Crystals that contain lead compared by density, minimum direct gap and volume per atom

Calculated values only: density, minimum direct gap and volume per atom of 9 crystals that contain lead, obtained with GPAW 26.7.0 at the r2SCAN level.

| crystal | structure | density (g/cm³) | minimum direct gap (eV) | volume per atom (Å³) |
|---|---|---|---|---|
| HfTiPb2O6 | Imm2 | 9.131 | 3.20 | 13.4 |
| Zr2TiPb3O9 | Pm | 7.849 | 3.14 | 14.0 |
| HfSnPb2O6 | P4mm | 9.604 | 3.09 | 14.0 |
| PbZrO3 | cubic perovskite | 8.039 | 2.85 | 14.3 |
| Sr2TiPbO6 | Amm2 | 6.337 | 2.36 | 13.8 |
| ZnPb3Se2S2 | P3m1 | 5.940 | 1.89 | 31.8 |
| CsPbIBr2 | Amm2 | 4.657 | 1.72 | 44.7 |
| SnPbTe2 | Pmm2 | 7.111 | 0.35 | 33.9 |
| SnPb5Se6 | P2/m | 7.770 | 0.25 | 29.0 |

The volume per atom ranges from 13.4 Å³ for HfTiPb2O6 to 44.7 Å³ for CsPbIBr2. Crystals with a larger volume per atom mostly have a smaller minimum direct gap, though not in every case. Not every pair fits. CsPbIBr2 has 44.7 Å³ for the volume per atom and SnPb5Se6 has 29.0 Å³, but the minimum direct gap of CsPbIBr2 (1.72 eV) is larger than that of SnPb5Se6 (0.25 eV). The 5 crystals that contain oxygen have a mean volume per atom of 13.9 Å³. The others average 34.9 Å³.